Computed band gaps in a set of crystals that contain oxygen

For 12 crystals that contain oxygen, the band gaps were calculated with PBE0, using VASP 6.6.1. The results are given in the following table. Before these calculations, the structures were relaxed with PBE, which is not the method used here. The mean atomic mass in the table is not a result of the calculations. It follows directly from the chemical formula.

```
crystal            band gap (eV)  mean atomic mass (u)
BaSrTiSnO6 (Pmmm)          4.638                  48.8
ZrTi2O6 (C222)             6.018                  31.4
Ba3HfTi2O9 (Pmm2)          4.341                  55.3
Ba3MgP2O (P4/mmm)          1.837                  73.5
ZrTiO4 (I-4m2)             4.412                  33.8
TiO2 (rutile)              4.076                  26.6
ZrHfO4 (Pmmn)              6.593                  55.6
Cu2O (Pn-3m)               2.740                  47.7
CaTi2PbO6 (Pmm2)           4.729                  43.9
Sc2SeO2 (I4/mmm)           2.617                  40.2
SrTiO3 (P6_3/mmc)          4.020                  36.7
LiCoO2 (R-3m)              4.847                  24.5
```

Of all entries, ZrHfO4 has the largest band gap (6.593 eV) and Ba3MgP2O the smallest (1.837 eV). Within this set, the mean atomic mass gives no clear indication of the band gap. Of the crystals listed, 3 contain zirconium. Their mean band gap is 5.674 eV, while that of the others is 3.761 eV. With a mean atomic mass of 55.3 u, Ba3HfTi2O9 is close to ZrHfO4 (55.6 u). The band gap of the two is nonetheless quite different, 4.341 eV for Ba3HfTi2O9 and 6.593 eV for ZrHfO4.